Crystals of space group P31m: computed lattice parameter a, effective electron mass and band gap

The table lists the lattice parameter a, effective electron mass and band gap of 6 crystals of space group P31m, which we calculate with PBEsol in ABINIT 10.8.3.

| crystal | a (Å) | electron mass (mₑ) | band gap (eV) |
|---|---|---|---|
| Ga6AsN5 | 5.74 | 0.126 | 1.00 |
| Mg3Zn3Te5Se | 7.52 | 0.109 | 1.02 |
| Mg3Zn3TeSe5 | 7.18 | 0.124 | 1.63 |
| AlIn2B3N6 | 5.16 | 0.308 | 1.99 |
| Al6AsN5 | 5.64 | 0.262 | 2.76 |
| Al2InB3N6 | 5.05 | 0.592 | 3.10 |

Sorting the crystals by lattice parameter a gives exactly the reverse of the order by effective electron mass, without exception. The mean lattice parameter a is 5.28 Å among the 3 crystals that contain aluminium and 6.81 Å among the others. The lattice parameter a spans from 5.05 Å for Al2InB3N6 to 7.52 Å for Mg3Zn3Te5Se.

Band gaps from PBEsol usually come out smaller than measured ones.